**Crystals of space group I-4m2 that contain oxygen: calculated band gap and formation energy**

The band gap and formation energy of 16 crystals of space group I-4m2 that contain oxygen are listed below. They were computed with the unnamed plane-wave code, using LDA. Band gaps calculated with LDA are usually smaller than measured ones.

```
crystal     band gap (eV)  formation energy (eV/atom)
Fe2SeO               0.00                      -0.470
Mn2SeO               0.00                      -0.599
FeO                  0.00                      -1.064
MnO                  0.00                      -1.379
Li2FeNiO4            0.00                      -1.707
VO                   0.00                      -1.898
LaNbGe2O8            2.53                      -2.547
NbAlSiGeO8           3.43                      -2.719
LaNbSiGeO8           2.56                      -2.854
ScNbSiGeO8           3.23                      -2.953
YNbSiGeO8            3.02                      -2.971
Sc2SeO2              0.70                      -3.029
LaNbSi2O8            2.39                      -3.143
ZrHfSi2O8            4.85                      -3.540
ThHfSi2O8            4.68                      -3.564
ZrHfO4               4.03                      -3.770
```

Along ScNbSiGeO8 3.23 eV, YNbSiGeO8 3.02 eV, LaNbSiGeO8 2.56 eV, one element is replaced by the next one down its group. Each step lowers the band gap. Most crystals with a higher formation energy have a smaller band gap. The rule is not strict. The tendency fails for NbAlSiGeO8 and LaNbSi2O8. Of the two, NbAlSiGeO8 has the higher formation energy, with -2.719 eV/atom against -3.143 eV/atom. But the band gap of NbAlSiGeO8 is larger: 3.43 eV against 2.39 eV. LaNbSiGeO8 and Sc2SeO2 also depart from the trend. With -2.854 eV/atom, LaNbSiGeO8 has a higher formation energy than Sc2SeO2, which has -3.029 eV/atom. The band gap of LaNbSiGeO8 (2.56 eV) is still larger than the band gap of Sc2SeO2 (0.70 eV). Among the crystals, 3 contain hafnium. Their mean band gap is 4.52 eV, against 1.37 eV for the rest.